### Table of defect formation energy and maximum atomic spin moment for point defects in crystals that contain iron

The table lists the defect formation energy and maximum atomic spin moment of 11 point defects in crystals that contain iron, calculated with PBEsol in VASP 6.6.1.

| crystal | crystal structure | defect | defect formation energy (eV) | max. spin moment of an atom (μB) |
|---|---|---|---|---|
| Fe3Mo | P6_3/mmc | Mo vacancy, cell of 23 atoms | 3.6 | 1.22 |
| TaFe2 | cubic Laves | Ta-on-Fe antisite, cell of 24 atoms | 1.7 | 1.05 |
| FeNi6Pt | P4/mmm | Ni vacancy (next to 8 Ni and 4 Pt), cell of 31 atoms | 1.5 | 2.80 |
| Li2AlFeO4 | Pmn2_1 | Li vacancy, cell of 31 atoms | 4.3 | 3.74 |
| Li2Fe2AsP | Cmm2 | Fe-on-Li antisite (next to 1 As, 4 Fe and 4 P), +1% biaxial strain in the (110) plane, cell of 24 atoms | 1.4 | 2.74 |
| AlFe3H | Pm-3m | Al-on-Fe antisite, cell of 40 atoms | 0.3 | 2.13 |
| MgHfFe2Re2 | Pm | Re vacancy (site 3 of 4), cell of 35 atoms | 1.8 | 1.46 |
| FeCuSe2 | P-42m | Cu-on-Fe antisite, cell of 32 atoms | 0.5 | 2.83 |
| ThFe2Si2 | I4/mmm | Fe-on-Th antisite, cell of 25 atoms | 4.7 | 2.90 |
| FePd3 | Cu3Au type | Pd vacancy, cell of 31 atoms | 1.7 | 3.24 |
| Fe3Pt | Cu3Au type | O interstitial, cell of 33 atoms | -1.9 | 2.67 |

The largest maximum atomic spin moment belongs to the Li vacancy in Li2AlFeO4 at 3.74 μB, the smallest maximum atomic spin moment to the Ta-on-Fe antisite in TaFe2 at 1.05 μB. No clear trend connects maximum atomic spin moment with defect formation energy in this table.

Each defect is neutral, and its energy counts atoms as exchanged with the pure elements.